Table of density of states near the Fermi level and work function for films with (100) faces

For each of 6 films with (100) faces, the table gives the density of states near the Fermi level and work function as calculated with r2SCAN+rVV10 in the unnamed plane-wave code. Before these calculations, I relaxed the crystal structures with PBE.

```
crystal         crystal structure    film  DOS within 0.2 eV of the Fermi level (states/eV per atom)  work function (eV)
HfSi(100)                    Pnma   6.9 Å                                                        0.4                2.91
ZnNiSn8(100)                 C222  12.9 Å                                                        0.5                4.31
ZrNiRuSi2(100)              I-4m2   5.8 Å                                                        0.7                4.56
NiRu5(100)                 Pmn2_1   6.8 Å                                                        1.4                4.59
GaCoAgO3(100)              Pmn2_1   8.0 Å                                                        0.1                4.95
Co2NiSi6(100)              I4/mmm   7.6 Å                                                        0.5                5.14
```

The density of states near the Fermi level is highest for NiRu5(100) (1.4 states/eV per atom) and lowest for GaCoAgO3(100) (0.1 states/eV per atom). I see no clear connection between the work function and the density of states near the Fermi level of these crystals. A pair with almost equal work function is ZrNiRuSi2(100) and NiRu5(100), at 4.56 eV and 4.59 eV. Their density of states near the Fermi level differs clearly, at 0.7 states/eV per atom and 1.4 states/eV per atom.